Maximum shift of a host atom and outward shift of the neighbours of oxygen vacancies

The table below lists maximum shift of a host atom and outward shift of the neighbours for 13 oxygen vacancies, all calculated with SevenNet-l3i5 in SevenNet 0.13.0.

```
crystal	crystal structure	defect	max. shift of a host atom (Å)	mean outward shift of neighbours (Å)
CaH2O2	–	O vacancy, sheet, cell of 34 atoms	1.008	-1.008
NaRhO2	R-3m	O vacancy, −3% biaxial strain in the (0001) plane, cell of 27 atoms	0.207	-0.204
Mg3MnZn2O6	P3m1	O vacancy (site 4 of 6), cell of 35 atoms	0.208	-0.147
LiIO3	P6_3	O vacancy, cell of 29 atoms	0.276	-0.106
Mg3Zn2O5	C2/m	O vacancy (next to 2 Mg and 4 Zn), cell of 29 atoms	0.194	-0.105
IrRuO4	P-42_1m	O vacancy (next to 2 Ir and 1 Ru), cell of 23 atoms	0.101	-0.085
GaInCu2O4	P-3m1	O vacancy (next to 1 Cu and 3 Ga), cell of 31 atoms	0.374	-0.056
ScGa2InO6	R3	O vacancy (site 2 of 2), cell of 39 atoms	0.613	-0.055
Mg3ZnO4	Pm-3m	O vacancy (next to 4 Mg and 2 Zn), cell of 31 atoms	0.286	-0.051
SrBe3O4	P-62c	O vacancy (3-fold site), cell of 47 atoms	0.135	0.061
Sc2AlGaO6	Cm	O vacancy (next to 2 Al and 1 Sc), cell of 29 atoms	0.535	0.180
TiO2	I4_1/amd	O vacancy, cell of 29 atoms	0.311	0.231
Ca2Ti2MnO8	C2/m	O vacancy (next to 2 Ti), cell of 25 atoms	0.562	0.316
```

Outward shift of the neighbours and maximum shift of a host atom look unrelated in this set, at least as far as we can tell from the table. Of all crystals in the table, the O vacancy in Ca2Ti2MnO8 has the largest outward shift of the neighbours (0.316 Å) and the O vacancy in CaH2O2 the smallest outward shift of the neighbours (-1.008 Å).